Listed below are 15 crystals that contain nickel together with their elastic constant C11, elastic constant C12, Young's modulus and Debye temperature. These values were obtained from calculations with MACE-MPA-0 performed in MACE.

```
crystal               C11 (GPa)  C12 (GPa)  Young's modulus (GPa)  elastic Debye temperature (K)
Li2InNi (F-43m)              73         46                  71.31                            312
SmGa2FeNi (I-4m2)           111         42                  64.33                            227
In2Ni3Ag (P6/mmm)           136         83                  91.20                            263
NiCu2Ag (P-3m1)             184        109                 108.74                            297
Al6Ni3Ag (P-3m1)            215         83                 177.12                            505
Mn2CoNi (P4/mmm)            216        143                 212.13                            472
Y2Fe2Ni6CuPt (P-6m2)        230        109                 171.41                            377
GaNi5P (P4/mmm)             243        139                 189.83                            440
Mn2GaCdNi4 (R-3m)           247         98                 108.92                            311
Hf2MnNi (P4/mmm)            251         85                 167.35                            303
Ni4PtGe (P-6m2)             269        213                  93.63                            251
Fe4Ni (I4/m)                285        104                 200.14                            453
Mn2NiSnO6 (R3)              288        153                 185.34                            522
Fe2NiIr (P3m1)              291        186                 164.92                            326
MnFeNi6 (Fm-3m)             307        162                 268.34                            518
```

- On the whole, the Debye temperature increased with the Young's modulus, so that crystals with a higher Young's modulus mostly had a higher Debye temperature.
- This did not hold for NiCu2Ag and Li2InNi. The Young's modulus of NiCu2Ag, 108.74 GPa, exceeded that of Li2InNi, 71.31 GPa, but the Debye temperature of NiCu2Ag was lower, at 297 K against 312 K.
- The Young's modulus ranged from 64.33 GPa for SmGa2FeNi to 268.34 GPa for MnFeNi6.
- The 5 crystals that contain manganese had a mean Young's modulus of 188.42 GPa, against 133.26 GPa for the others.